The table below lists the surface energy, work function and density of states near the Fermi level of 6 films that contain cobalt. All values were calculated with PBEsol in Quantum ESPRESSO.

| crystal | crystal structure | film | surface energy (J/m²) | work function (eV) | DOS within 0.2 eV of the Fermi level (states/eV per atom) |
|---|---|---|---|---|---|
| CoReB(100) | Pnma | 5.6 Å | 3.8 | 5.34 | 0.795 |
| Fe2Co(100) | Fmmm | 5.6 Å | 3.0 | 4.19 | 1.081 |
| Ti2AlCo2Ir(010) | Amm2 | 5.6 Å | 2.4 | 4.52 | 0.911 |
| Al3CoPtIr(110) | P4mm | 8.1 Å | 2.1 | 5.04 | 0.616 |
| CoP(001) | Pnma | 10.9 Å | 1.8 | 5.09 | 0.397 |
| CoNiIrSi6(11-20) | P3m1 | 3.9 Å | 1.6 | 4.79 | 0.434 |

In most cases, a higher surface energy was accompanied by a higher density of states near the Fermi level. An exception to this tendency was CoReB(100): its surface energy was higher than that of Fe2Co(100) (3.8 J/m² against 3.0 J/m²), yet its density of states near the Fermi level was lower (0.795 states/eV per atom against 1.081 states/eV per atom). The 3 crystals that contain iridium had a mean surface energy of 2.0 J/m², against 2.9 J/m² for the others.